**Table of densities of states near the Fermi level for crystals of three elements**

The following table gives the densities of states near the Fermi level of 14 crystals of three elements. The values are results of PBE calculations carried out in CP2K. Unlike the other quantities, the mean atomic mass requires no calculation beyond the formula.

```
crystal            mean atomic mass (u)  DOS within 0.2 eV of the Fermi level (states/eV per atom)
TaWSb2 (P-6m2)                    152.1                                                       0.67
Ag3Au3Sn2 (R3m)                   144.0                                                       0.22
NbAlOs2 (Heusler)                 125.1                                                       0.09
NiPtRu2 (P4/mmm)                  114.0                                                       1.76
CuAgSn2 (P-6m2)                   102.2                                                       0.39
GaBSb2 (R3m)                       81.0                                                       0.06
BaZrS2 (R-3m)                      73.2                                                       0.50
TiWC2 (P-6m2)                      63.9                                                       0.67
TaNb4C5 (P-6m2)                    61.3                                                       0.81
ScFeGe (P-62m)                     57.8                                                       0.94
TiAlMo (P3m1)                      56.9                                                       0.75
GeSnC2 (R3m)                       53.8                                                       0.07
LiPtF6 (R-3)                       39.5                                                       1.01
Mn2HF (P-4m2)                      32.5                                                       0.30
```

NiPtRu2 shows the highest density of states near the Fermi level in the table (1.76 states/eV per atom), GaBSb2 the lowest (0.06 states/eV per atom). Whether the mean atomic mass is high or low tells little about the density of states near the Fermi level of these crystals. Averaged over the 3 crystals that contain tin, the density of states near the Fermi level is 0.23 states/eV per atom, against 0.69 states/eV per atom for the others.